Calculations with PET-OMat-S, carried out in UPET 0.3.1, gave the outward shift of the neighbours and maximum shift of a host atom of 10 hafnium vacancies in crystals that contain silicon shown in the table.

\begin{tabular}{lrrrr}
\hline
crystal & crystal structure & defect & mean outward shift of neighbours (Å) & max. shift of a host atom (Å) \\
\hline
HfCoSi & Imm2 & Hf vacancy, −0.75\% biaxial strain in the (110) plane, cell of 23 atoms & -0.93 & 1.05 \\
HfSi & Pnma & Hf vacancy, cell of 31 atoms & -0.07 & 0.10 \\
ZrHf2TiSi4 & Pm & Hf vacancy (site 1 of 2), cell of 31 atoms & -0.06 & 0.09 \\
Hf2Si2PI & P4mm & Hf vacancy (next to 4 I and 4 Si), cell of 23 atoms & -0.04 & 0.26 \\
HfPtSi & half-Heusler & Hf vacancy, cell of 23 atoms & -0.02 & 0.03 \\
HfNi2Si2 & I4/mmm & Hf vacancy, cell of 24 atoms & 0.00 & 0.06 \\
HfCo2Si2 & I4/mmm & Hf vacancy, cell of 24 atoms & 0.00 & 0.07 \\
Hf5Si3 & P6\_3/mcm & Hf vacancy (15-fold site), cell of 31 atoms & 0.00 & 0.09 \\
Hf3Si3N8 & R3 & Hf vacancy, cell of 27 atoms & 0.07 & 0.31 \\
HfSiO4 & I4\_1/amd & Hf vacancy, cell of 35 atoms & 0.14 & 0.20 \\
\hline
\end{tabular}

A comparison of the maximum shift of a host atom with the outward shift of the neighbours revealed no systematic connection for these crystals. The outward shift of the neighbours ranged from -0.93 Å for the Hf vacancy in HfCoSi to 0.14 Å for the Hf vacancy in HfSiO4.